The mean nearest-neighbour distance, bulk modulus and shear modulus of crystals of four elements

Calculations with PBEsol in VASP 6.6.1 yield the mean nearest-neighbour distance, bulk modulus and shear modulus for 12 crystals of four elements. These values make up the table. The mean atomic mass is not a result of the calculations. It follows directly from the formula.

| crystal | mean nearest-neighbour distance (Å) | bulk modulus (GPa) | shear modulus (GPa) | mean atomic mass (u) |
|---|---|---|---|---|
| Zr2Hf2CN3 (P-3m1) | 2.27 | 263 | 162.96 | 74 |
| Sr2HfGeO6 (Fm-3m) | 2.09 | 183 | 109.05 | 52 |
| ScAl2GaN4 (I-4) | 1.93 | 181 | 77.84 | 28 |
| Sr2HfSnO6 (P4/mmm) | 2.20 | 167 | 99.38 | 57 |
| Li2TaSbO6 (R-3) | 1.97 | 156 | 104.52 | 41 |
| Hf4Si3GeS4 (I-42m) | 2.58 | 147 | 100.15 | 83 |
| Na2MoSnO6 (R-3) | 2.01 | 139 | 47.54 | 36 |
| Cd6TeSe3S2 (P3m1) | 2.60 | 52 | 14.38 | 92 |
| MgCdHgSe3 (P3m1) | 2.61 | 50 | 14.74 | 96 |
| In2Ag2Te3Se (C2) | 2.67 | 46 | 14.44 | 113 |
| Rb2MgZnH6 (Fm-3m) | 2.10 | 42 | 32.40 | 27 |
| K4NiPtH4 (P4/mmm) | 2.07 | 19 | 10.77 | 41 |

On the whole, the crystals with the larger mean nearest-neighbour distance are also those with the higher mean atomic mass. The tendency does not hold for Rb2MgZnH6 and Li2TaSbO6. Although the mean nearest-neighbour distance is larger for Rb2MgZnH6, at 2.10 Å compared with 1.97 Å, its mean atomic mass of 27 u is lower than the 41 u of Li2TaSbO6. Among these crystals, In2Ag2Te3Se reaches the largest mean nearest-neighbour distance. The crystal with the smallest mean nearest-neighbour distance is ScAl2GaN4.